### Survey of minimum direct gap, volume per atom and density across crystals that contain tin

Listed below are 9 crystals that contain tin together with their minimum direct gap, volume per atom and density, each obtained from a WC calculation in SIESTA.

| crystal | minimum direct gap (eV) | volume per atom (Å³) | density (g/cm³) |
|---|---|---|---|
| SiSn (P6_3mc) | 0.299 | 27.4 | 4.4 |
| GeSnO4 (Cmmm) | 0.316 | 11.1 | 6.4 |
| Si4Sn (Cm) | 0.443 | 22.8 | 3.4 |
| HfSn3S8 (R-3m) | 0.529 | 23.3 | 4.7 |
| SnS (Pnma) | 0.671 | 23.9 | 5.2 |
| SnPbO3 (R3m) | 1.664 | 14.1 | 8.8 |
| SrSnO3 (R-3c) | 1.799 | 13.5 | 6.2 |
| NaSn2BiO6 (P4/mmm) | 2.068 | 13.5 | 6.9 |
| Sr2ZrSnO6 (Fm-3m) | 3.942 | 13.9 | 5.8 |

Crystals with a higher density tend, on the whole, to have a smaller volume per atom. SnPbO3 and SrSnO3 illustrate an exception: the density of SnPbO3 (8.8 g/cm³) is higher than that of SrSnO3 (6.2 g/cm³), but the volume per atom of SnPbO3 (14.1 Å³) is larger than that of SrSnO3 (13.5 Å³).

Although SnPbO3 has the larger volume per atom, it is the denser of the two because its atoms are heavier on average, 74.78 u against 50.87 u for SrSnO3. Likewise, SnS has a higher density than Si4Sn (5.2 g/cm³ and 3.4 g/cm³ respectively), whereas its volume per atom, at 23.9 Å³, is larger than that of Si4Sn, at 22.8 Å³. SnS takes up more volume per atom than Si4Sn, yet its atoms weigh 75.38 u on average against 46.21 u. This heavier mean mass accounts for its greater density. At 27.4 Å³, the volume per atom of SiSn exceeds that of every other entry, and at 11.1 Å³, the volume per atom of GeSnO4 is below all the rest.